Table of formation energy, band gap and mean nearest-neighbour distance for crystals that contain cadmium

We calculated the formation energy, band gap and mean nearest-neighbour distance of 7 crystals that contain cadmium with LDA, using CP2K. The table collects the results. The mean atomic mass is read off the formula. It is not an output of the calculations.

| crystal | structure | formation energy (eV/atom) | mean atomic mass (u) | band gap (eV) | mean nearest-neighbour distance (Å) |
|---|---|---|---|---|---|
| CdSnAs2 | Aem2 | -0.064 | 95.2 | 0.0 | 2.57 |
| CdSiSb2 | P3m1 | 0.224 | 96.0 | 0.0 | 2.60 |
| TiZnCdSnO6 | R3 | -2.115 | 44.0 | 2.4 | 1.97 |
| Al2Cd2Se5 | P-3m1 | -0.647 | 74.8 | 0.3 | 2.48 |
| Cd2TeSe | I-42d | -0.445 | 107.8 | 0.5 | 2.67 |
| Zn5CdAs4 | P-42m | 0.105 | 73.9 | 0.0 | 2.51 |
| Ga2CdO4 | spinel | -1.881 | 45.1 | 1.7 | 2.02 |

Crystals with a higher formation energy mostly have a smaller band gap. Al2Cd2Se5 and Cd2TeSe are one counterexample. The formation energy of Cd2TeSe (-0.445 eV/atom) is higher than that of Al2Cd2Se5 (-0.647 eV/atom), but the band gap of Cd2TeSe (0.5 eV) is larger than that of Al2Cd2Se5 (0.3 eV).